### The maximum atomic spin moment and gap between filled and empty levels of point defects in crystals that contain silicon

This table gives calculated maximum atomic spin moment and gap between filled and empty levels for 7 point defects in crystals that contain silicon. The method is PBE, and the program is ABINIT.

```
crystal,crystal structure,defect,max. spin moment of an atom (μB),gap between filled and empty levels (eV)
TiSiO4,Pmn2_1,12.5% As,0.344,0.0
Si3N4,P6_3/m,"N vacancy (site 1 of 2), cell of 27 atoms",0.113,0.0
Si5GeN8,I-4,"B-doped, cell of 28 atoms",0.050,0.0
Al2SiO5,Pnnm,"Zn-doped, cell of 32 atoms",0.174,0.2
Zn2SiO4,I-42d,"Si vacancy, cell of 27 atoms",0.615,0.3
LiSi2N3,Cmc2_1,"Sb-doped, cell of 36 atoms",0.294,0.4
SiO2,P4_12_12,"Si vacancy, cell of 23 atoms",0.714,0.7
```

As a rule, though not without exceptions, a larger maximum atomic spin moment goes with a larger gap between filled and empty levels in this table. TiSiO4 with 12.5% As and Zn-doped Al2SiO5 go against the tendency. With 0.344 μB against 0.174 μB, the maximum atomic spin moment of TiSiO4 with 12.5% As is larger, while its gap between filled and empty levels, 0.0 eV, is smaller than that of Zn-doped Al2SiO5, 0.2 eV.